## Computed volume per atom and density across crystals of space group Pc

Below are 19 crystals of space group Pc with their volume per atom and density, as calculated using UPET 0.3.1 with PET-OMAD-S.

```
crystal        volume per atom (Å³)  density (g/cm³)
TaNbN2                        10.67           11.744
PdPtSiGe                      15.35           10.876
La2ZnPd2Sn                    23.02            8.111
HfTiO4                        10.67            7.531
Nb2AsP                        16.40            7.386
ZrHfSe4                       22.29            7.271
Fe2GeSeS2                     14.07            6.440
Zn2SiGeN4                     10.78            5.534
HfTiS4                        18.48            5.312
AlGaIn2Sb2As2                 28.46            5.248
ZrTiO4                        10.82            5.194
Ga4As3P                       22.02            5.040
Ga4SnSe7                      26.22            5.016
AlGaSbAs                      25.65            4.748
HgSe2C2                       26.91            4.721
Al3Ga3Sb2As4                  24.76            4.658
Mg2SiSnN4                     12.25            4.261
MgZnSi2N4                     10.46            4.005
SiGeO4                        15.26            2.987
```

No clear relation between density and volume per atom shows up in this table. Mean atomic mass divided by volume per atom gives the density. The conversion factor from u/Å³ to g/cm³ is 1.6605. The largest volume per atom in the table belongs to AlGaIn2Sb2As2 (28.46 Å³), the smallest to MgZnSi2N4 (10.46 Å³). With a density of 5.248 g/cm³ for AlGaIn2Sb2As2 and 5.194 g/cm³ for ZrTiO4, the two are close in density. Their volumes per atom, 28.46 Å³ and 10.82 Å³, are not. Mean volume per atom: 25.42 Å³ for the 5 crystals that contain gallium, 15.53 Å³ for all others.